**Table of band gap, ionisation energy and electron affinity for films that contain selenium**

I calculated the band gap, ionisation energy and electron affinity of 11 films that contain selenium with HSE06@PBE, using GPAW 26.7.0, and put the results in the table below. Before these calculations, the geometries had already been relaxed with r2SCAN.

```
crystal	crystal structure	film	band gap (eV)	ionisation energy (eV)	electron affinity (eV)
MgHgSe2(11-20)	R3m	4.3 Å	2.79	6.453	3.66
CdSe(10-10)	wurtzite	7.5 Å	2.10	6.257	4.16
Tl3AsSe2S(010)	Cm	14.4 Å	1.61	5.034	3.42
Zn2CdSeS2(11-20)	P3m1	5.9 Å	2.98	6.580	3.60
SnSeS(110)	Imma	5.3 Å	1.86	6.345	4.49
LiInSe2(010)	Pna2_1	4.2 Å	3.20	6.804	3.61
ZnCd2Se2S(100)	I-4m2	6.3 Å	2.45	6.246	3.80
HgSe(10-10)	P3_121	6.2 Å	1.71	6.010	4.30
MgZn2Se3(010)	Imm2	6.1 Å	3.17	6.780	3.61
ZnHgSeS(11-20)	P3m1	8.1 Å	2.28	6.496	4.21
Cd3Se2S(100)	I-4m2	6.5 Å	2.31	6.253	3.94
```

As a rough trend, the entries with a larger band gap also have a higher ionisation energy. One case that doesn't fit is ZnCd2Se2S(100) compared with SnSeS(110). The band gap of ZnCd2Se2S(100) is 2.45 eV and that of SnSeS(110) is 1.86 eV, but the ionisation energy of ZnCd2Se2S(100) (6.246 eV) is lower than the 6.345 eV of SnSeS(110). Of all the entries, LiInSe2(010) comes out with the largest band gap (3.20 eV), while the smallest band gap belongs to Tl3AsSe2S(010) (1.61 eV).